**Calculated minimum direct gap, ionisation energy and electron affinity of films with (010) faces**

We calculated the minimum direct gap, ionisation energy and electron affinity of 8 films with (010) faces with SCAN, using VASP, and collected the results in the table below. The geometries used here had been relaxed with r2SCAN first.

| crystal | crystal structure | film | minimum direct gap (eV) | ionisation energy (eV) | electron affinity (eV) |
|---|---|---|---|---|---|
| AlIn2As2P(010) | Imm2 | 6.2 Å | 1.2 | 5.218 | 4.4 |
| InAgS2(010) | Pna2_1 | 12.3 Å | 1.4 | 6.050 | 4.7 |
| Ag4TeSe(010) | Pc | 4.3 Å | 1.6 | 5.242 | 3.7 |
| AlGa2As2P(010) | Cm | 4.0 Å | 2.2 | 5.704 | 3.7 |
| V2CdO6(010) | C2/m | 3.6 Å | 2.9 | 7.634 | 4.8 |
| TiO2(010) | Pbca | 9.2 Å | 3.0 | 8.265 | 5.3 |
| NaHO(010) | P2_1/m | 6.8 Å | 3.4 | 4.415 | 1.2 |
| CaH2(010) | Pnma | 5.3 Å | 3.9 | 4.758 | 0.9 |

Ordering the crystals by rising ionisation energy puts them roughly in order of rising electron affinity too. The tendency does not hold for AlGa2As2P(010) and AlIn2As2P(010). With 5.704 eV, AlGa2As2P(010) has a higher ionisation energy than AlIn2As2P(010) (5.218 eV), while its electron affinity, 3.7 eV, is smaller than that of AlIn2As2P(010) (4.4 eV).

The 3 crystals that contain oxygen have a mean ionisation energy of 6.771 eV, the rest one of 5.394 eV. Of all entries, TiO2(010) has the highest ionisation energy (8.265 eV) and NaHO(010) the lowest ionisation energy (4.415 eV).